**Values of Young's modulus, lattice parameter a and longitudinal speed of sound for crystals of space group P2_13 that contain silicon**

The table lists Young's modulus, lattice parameter a and longitudinal speed of sound for 6 crystals of space group P2_13 that contain silicon. All values were calculated with PET-OMAD-S in UPET.

```
crystal  Young's modulus (GPa)  a (Å)  longitudinal speed of sound (km/s)
FeSi                       320  4.402                               7.666
CoSi                       306  4.385                               7.503
TcSi                       265  4.728                               6.786
ReSi                       253  4.759                               5.306
RuSi                       237  4.688                               6.240
PdSi                        99  4.810                               5.197
```

Where the Young's modulus is higher, the longitudinal speed of sound is usually higher too. The tendency fails for ReSi and RuSi. The Young's modulus is 253 GPa for ReSi and 237 GPa for RuSi. The longitudinal speed of sound is 5.306 km/s for ReSi and 6.240 km/s for RuSi, so that of ReSi is lower. Of the crystals in the table, FeSi has the highest Young's modulus, at 320 GPa. The lowest Young's modulus belongs to PdSi, at 99 GPa.